## Calculated band gaps for crystals of space group Imm2

Using GPAW with RPBE, we computed the band gaps of 12 crystals of space group Imm2. The table summarizes the results. Before these calculations, the crystal structures were relaxed with PBEsol. Unlike the other columns, the mean atomic mass follows directly from the formula.

```
crystal    band gap (eV)  mean atomic mass (u)
GaIn2P3            1.038                  65.4
Nb2AsP             0.000                  72.9
AlIn2P3            1.504                  58.3
Ga2In3P5           1.086                  63.9
In2BSbAs2          0.163                  85.3
AlGa2Sb3           0.668                  88.6
SiGe3Sn2           0.000                  80.6
GeSn2Pb3           0.000                 155.3
LuGaO3             3.367                  58.5
AlIn2P2N           0.163                  55.4
BaCaZr2O6          3.828                  45.6
Al3Ga2P5           1.700                  37.5
```

Crystals with a larger band gap tend to have a lower mean atomic mass. Ga2In3P5 runs against this trend: its band gap is larger than that of AlIn2P2N (1.086 eV against 0.163 eV), yet its mean atomic mass, at 63.9 u, is higher than the 55.4 u of AlIn2P2N.